**The Young's modulus, Poisson's ratio and density of states near the Fermi level of crystals that contain calcium from calculation**

Listed below are the Young's modulus, Poisson's ratio and density of states near the Fermi level of 9 crystals that contain calcium. All values were calculated with PBE in Quantum ESPRESSO.

| crystal | structure | Young's modulus (GPa) | Poisson's ratio | DOS within 0.2 eV of the Fermi level (states/eV per atom) |
|---|---|---|---|---|
| CaTaO3 | cubic perovskite | 158.56 | 0.360 | 0.2 |
| CaPd2 | cubic Laves | 100.93 | 0.324 | 0.6 |
| Ca2N | R-3m | 39.66 | 0.309 | 0.3 |
| CaPt2 | cubic Laves | 156.40 | 0.308 | 0.7 |
| CaIn | CsCl type | 47.50 | 0.267 | 0.5 |
| CaHg | CsCl type | 50.86 | 0.264 | 0.6 |
| Ca3GeAs | Pm-3m | 47.57 | 0.256 | 0.9 |
| Ca3GeP | Pm-3m | 54.66 | 0.244 | 0.9 |
| Ca3GeN | Pm-3m | 92.17 | 0.223 | 0.8 |

The Poisson's ratio ranges from 0.223 for Ca3GeN to 0.360 for CaTaO3. A higher Poisson's ratio mostly goes with a lower density of states near the Fermi level. CaPd2 runs against this tendency: its Poisson's ratio is higher than that of CaIn (0.324 vs. 0.267), but its density of states near the Fermi level is higher (0.6 states/eV per atom vs. 0.5 states/eV per atom). A pair with similar Poisson's ratio but clearly different density of states near the Fermi level is Ca2N (0.309, 0.3 states/eV per atom) and CaPt2 (0.308, 0.7 states/eV per atom).